# Calculated maximum shift of a host atom and defect formation energy of sulfur vacancies

This table gives calculated values, not measured ones: the maximum shift of a host atom and defect formation energy of 11 sulfur vacancies, obtained with r2SCAN in VASP.

| crystal | crystal structure | defect | max. shift of a host atom (Å) | defect formation energy (eV) |
|---|---|---|---|---|
| FeS2 | Pnnm | S vacancy, cell of 23 atoms | 0.236 | 2.4 |
| Rb4TeS | R-3m | S vacancy, cell of 23 atoms | 0.210 | 4.1 |
| SnS2 | Fd-3m | S vacancy, cell of 23 atoms | 0.551 | 1.6 |
| Be3Cd3SeS5 | P3m1 | S vacancy (site 3 of 5), cell of 35 atoms | 1.667 | 4.8 |
| ZnCd3S4 | P-43m | S vacancy, cell of 31 atoms | 0.582 | 2.8 |
| MgZn2S3 | I-4m2 | S vacancy (next to 4 Zn), cell of 29 atoms | 0.508 | 4.2 |
| Zn2Cd2SeS3 | Pm | S vacancy (site 1 of 3), cell of 31 atoms | 0.642 | 2.4 |
| Li2S | antifluorite | S vacancy, cell of 47 atoms | 0.020 | 5.3 |
| Nb2PdS6 | – | S vacancy (site 2 of 3), sheet, cell of 26 atoms | 0.285 | 2.1 |
| NbS | NiAs type | S vacancy, cell of 35 atoms | 0.064 | 0.8 |
| AlPS4 | I-4 | S vacancy, cell of 29 atoms | 0.610 | 1.9 |

In this table, the defect formation energy and the maximum shift of a host atom show no clear relation. Averaged over the 3 crystals that contain cadmium, the maximum shift of a host atom is 0.964 Å, compared with 0.310 Å for the rest. Defect energies here are for neutral defects, with the pure elements as the reference for added or removed atoms.